# Mean nearest-neighbour distance and density of crystals of space group Cm that contain germanium, calculated values

We report the mean nearest-neighbour distance and density of 14 crystals of space group Cm that contain germanium. Each value was calculated with PET-OMAD-S, as implemented in UPET.

<table>
<tr><th>crystal</th><th>mean nearest-neighbour distance (Å)</th><th>density (g/cm³)</th></tr>
<tr><td>CuAgGeS3</td><td>2.27</td><td>4.795</td></tr>
<tr><td>Ge11Sn</td><td>2.47</td><td>5.345</td></tr>
<tr><td>SiGe7</td><td>2.43</td><td>4.982</td></tr>
<tr><td>Si5GePb2</td><td>2.46</td><td>5.304</td></tr>
<tr><td>Ge2Sb2Te5</td><td>2.85</td><td>6.348</td></tr>
<tr><td>Si2GeC5</td><td>1.74</td><td>4.145</td></tr>
<tr><td>Si4Ge2SnC3</td><td>2.01</td><td>4.537</td></tr>
<tr><td>GeSnSb4Se8</td><td>2.65</td><td>5.777</td></tr>
<tr><td>Si2Ge</td><td>2.37</td><td>3.425</td></tr>
<tr><td>Si3Ge7C2</td><td>2.19</td><td>4.761</td></tr>
<tr><td>W3Si4Ge2</td><td>2.61</td><td>10.754</td></tr>
<tr><td>Si2GeSn</td><td>2.43</td><td>4.299</td></tr>
<tr><td>ZrSiGe4Sn2</td><td>2.50</td><td>5.464</td></tr>
<tr><td>SiGe3Sn4</td><td>2.55</td><td>5.324</td></tr>
</table>

The highest density in the set belongs to W3Si4Ge2, at 10.754 g/cm³, while Si2Ge has the lowest density, at 3.425 g/cm³. The density mostly increases together with the mean nearest-neighbour distance. Compared with Si4Ge2SnC3, Si2Ge has a larger mean nearest-neighbour distance (2.37 Å against 2.01 Å) but a lower density (3.425 g/cm³ against 4.537 g/cm³), contrary to the trend. GeSnSb4Se8 and W3Si4Ge2 are close in mean nearest-neighbour distance (2.65 Å versus 2.61 Å) but differ clearly in density (5.777 g/cm³ versus 10.754 g/cm³). Some of these crystals exist only on paper, and calculations of this kind cannot show whether all of them can be made.